Table of net spin moments per atom for crystals that contain chromium

I calculated the net spin moments per atom of 16 crystals that contain chromium with revPBE, using SIESTA 5.4.2, and collected the results in the table below. The geometries were relaxed with PBE in a separate step before I ran these calculations. Note on the mean atomic mass: it is derived from the formula, not from the calculations.

| crystal | structure | net moment per atom (μB) | mean atomic mass (u) |
|---|---|---|---|
| CrSb | NiAs type | 1.462 | 86.9 |
| Mn3Zn2Cr3C2 | P-4m2 | 1.217 | 47.6 |
| Mn3Zn2Cr3C2 | P4mm | 1.190 | 47.6 |
| CrFe2CoNi8 | P4/mmm | 1.034 | 57.7 |
| Cr3WO8 | Pm | 0.626 | 39.0 |
| ZrHfCr2N4 | P2/m | 0.514 | 53.7 |
| CrFeB2 | I4_1md | 0.509 | 32.4 |
| Ba2MnCrO6 | P4/mmm | 0.500 | 47.8 |
| CrGeO4 | Cmmm | 0.333 | 31.4 |
| NbVCrN3 | P-6 | 0.228 | 39.6 |
| NbVCrN3 | P-62m | 0.188 | 39.6 |
| K3CrF7 | P4/mbm | 0.182 | 27.5 |
| YCrO3 | R3c | 0.000 | 37.8 |
| TiCrCN | Cm | 0.000 | 31.5 |
| CrGa2O4 | spinel | 0.000 | 36.5 |
| CrN | I4/mmm | 0.000 | 33.0 |

The 3 crystals that contain manganese have a mean net spin moment per atom of 0.969 μB, the others one of 0.390 μB. I see a tendency for crystals with a larger net spin moment per atom to have a higher mean atomic mass too, with some exceptions. Compare CrGeO4 with YCrO3. With 0.333 μB against 0.000 μB, CrGeO4 has a larger net spin moment per atom, yet its mean atomic mass of 31.4 u is lower than the 37.8 u of YCrO3. Whether each of these crystals can be made is not something these calculations can tell. A few exist only on paper.